## Calculated values of density of states near the Fermi level and defect formation energy across point defects in crystals that contain carbon

The table lists the density of states near the Fermi level and defect formation energy of 10 point defects in crystals that contain carbon. We calculate all values with PBE in SIESTA 5.4.2.

```
crystal     crystal structure                                                                  defect  DOS within 0.4 eV of the Fermi level (states/eV per atom)  defect formation energy (eV)
Ge3C                    P-4m2                       C-on-Ge antisite (next to 4 Ge), cell of 32 atoms                                                       0.11                         −1.74
Si7C                    P-43m                                        C interstitial, cell of 33 atoms                                                       0.12                          0.22
Si8GeC3                    Cm                              Si vacancy (site 4 of 8), cell of 35 atoms                                                       0.15                         −0.08
Si5Ge2SnC4               P3m1                       Si-on-Ge antisite (3-fold site), cell of 36 atoms                                                       0.16                         −0.37
Si2GeC                 P6_3mc                       Ge-on-Si antisite (4-fold site), cell of 32 atoms                                                       0.19                          0.64
Si10SnC                    Cm                             Si vacancy (site 7 of 10), cell of 23 atoms                                                       0.19                          1.95
Ti2NbCN2                 P3m1                                            Nb vacancy, cell of 23 atoms                                                       0.34                          3.27
Hf2TiCN2                P-3m1                                             N vacancy, cell of 23 atoms                                                       0.34                          3.33
ScNbC2                   R-3m  Nb vacancy, −0.5% biaxial strain in the (0001) plane, cell of 27 atoms                                                       0.36                          9.09
Ti4AlCdC2               P-6m2                                      C-on-Al antisite, cell of 32 atoms                                                       0.58                          3.41
```

The highest density of states near the Fermi level belongs to the C-on-Al antisite in Ti4AlCdC2 (0.58 states/eV per atom) and the lowest density of states near the Fermi level to the C-on-Ge antisite in Ge3C (0.11 states/eV per atom). The density of states near the Fermi level and the defect formation energy follow a common trend: where the density of states near the Fermi level is higher, the defect formation energy is usually higher too.

The Si-on-Ge antisite in Si5Ge2SnC4 and the C interstitial in Si7C illustrate a departure: the density of states near the Fermi level is 0.16 states/eV per atom for the Si-on-Ge antisite in Si5Ge2SnC4 and 0.12 states/eV per atom for the C interstitial in Si7C, but the defect formation energy of the Si-on-Ge antisite in Si5Ge2SnC4 (−0.37 eV) is lower than that of the C interstitial in Si7C (0.22 eV). For the 3 entries that contain titanium, the average density of states near the Fermi level comes to 0.42 states/eV per atom, while the remaining entries average 0.18 states/eV per atom.